# Net spin moments per atom outside the frozen 4f shells of crystals of four elements

I ran r2SCAN calculations in VASP 6.6.1 for 10 crystals of four elements. The table gives their net spin moments per atom outside the frozen 4f shells. The geometries come from an earlier relaxation with PBE+U. That is not the method behind the values here. Mean atomic mass needs no calculation here. The formula alone gives it. These results do not tell us which of the crystals can be made. Some have never been made and exist only on paper.

| crystal | structure | mean atomic mass (u) | net moment per atom, without frozen 4f (μB) |
|---|---|---|---|
| KNdVO4 | Pbcm | 43 | 0.0 |
| Ba2NdFe3O8 | P4/mmm | 51 | 0.0 |
| Sr3NdV4O12 | Cm | 40 | 0.0 |
| KNdV3O8 | R-3 | 36 | 0.2 |
| Ba2SmV2O7 | I4/mmm | 53 | 0.2 |
| KHoCrO4 | P2_12_12_1 | 46 | 0.3 |
| SrPrCo3O7 | P2_1 | 43 | 0.3 |
| Ca3NdMn2O8 | P4mm | 36 | 0.5 |
| Tb2MnCrO6 | P2_1/c | 52 | 0.7 |
| DyMn4Co3O12 | Im-3 | 38 | 1.1 |

In this set, the mean atomic mass doesn't follow the net spin moment per atom outside the frozen 4f shells in any clear direction. The mean net spin moment per atom outside the frozen 4f shells is 0.8 μB for the 3 crystals that contain manganese. It is 0.1 μB for all others.